## Table of lattice parameter b, minimum optical phonon frequency, maximum zone-centre phonon frequency without LO shift and formation energy for crystals of space group P2/m that contain nitrogen

Calculations with PET-OMat-S in UPET give the lattice parameter b, minimum optical phonon frequency, maximum zone-centre phonon frequency without LO shift and formation energy of 12 crystals of space group P2/m that contain nitrogen. The table collects the results.

```
crystal    b (Å)  min. optical phonon at Γ (cm⁻¹)  max. phonon at Γ, no LO shift (cm⁻¹)  formation energy (eV/atom)
HfW2N3      3.02                             −234                                 620.0                     −0.4776
TiNb7N8     3.11                             −187                                 552.8                     −1.0335
ZrTi2VN4    3.07                              −44                                 616.7                     −1.5479
CrMo3N4     2.83                             −140                                 619.0                     −0.4876
ScAl2InN4   3.08                              144                                 637.5                     −0.9440
ZrNbMo2N4   2.94                             −183                                 565.2                     −0.7924
TiNb2N3     3.09                             −175                                 546.6                     −1.1955
HfNb2WN4    3.15                             −243                                 539.5                     −0.8792
Zr5HfN6     3.24                              112                                 494.7                     −1.8188
HfTaNb2N4   3.18                             −184                                 532.1                     −1.1636
HfNb7N8     3.14                             −169                                 596.0                     −1.0532
HfTa2N3     3.16                             −159                                 542.5                     −1.2063
```

Crystals with a higher formation energy tend to have a smaller lattice parameter b. The rule is not strict. Not every pair follows this. HfNb2WN4 has a formation energy of −0.8792 eV/atom, and ZrTi2VN4 one of −1.5479 eV/atom. The lattice parameter b of HfNb2WN4 is larger, however, at 3.15 Å compared with 3.07 Å. Consider the 3 crystals that contain zirconium. Their mean formation energy is −1.3864 eV/atom. The remaining crystals average −0.9378 eV/atom.

Some frequencies in the table are listed as negative. These are imaginary frequencies by convention. They show that the structure is not stable in this form.